### Summary of minimum optical phonon frequency and elastic constant C12 for crystals of four elements

Listed are 11 crystals of four elements with their minimum optical phonon frequency and elastic constant C12, as calculated by LDA in the unnamed plane-wave code.

```
crystal,structure,min. optical phonon at Γ (cm⁻¹),C12 (GPa)
LiFeSeS,P3m1,83.82,99
LaLuAl2O6,P4/mmm,-101.59,150
CaBiAsO6,P312,100.07,128
BaBiAsO6,P312,96.19,108
ScAl2BiO6,P4/mmm,-258.22,147
Si3GeSnC3,P3m1,60.39,88
GaInSeS,R3m,51.27,28
La2MnFeO6,Fm-3m,-125.02,97
BaLaZr2O6,Fm-3m,-183.96,94
SrNbSbS6,P312,-64.93,66
MnCoRhGe,F-43m,208.03,206
```

Within this set, the minimum optical phonon frequency cannot be inferred from the elastic constant C12, as no clear relation between them is seen. Averaged over the 3 crystals that contain sulfur, the elastic constant C12 is 64 GPa. For the remaining crystals the average is 127 GPa. Negative entries in the phonon frequency table stand for imaginary frequencies, which indicate that the structure is not stable in the form given.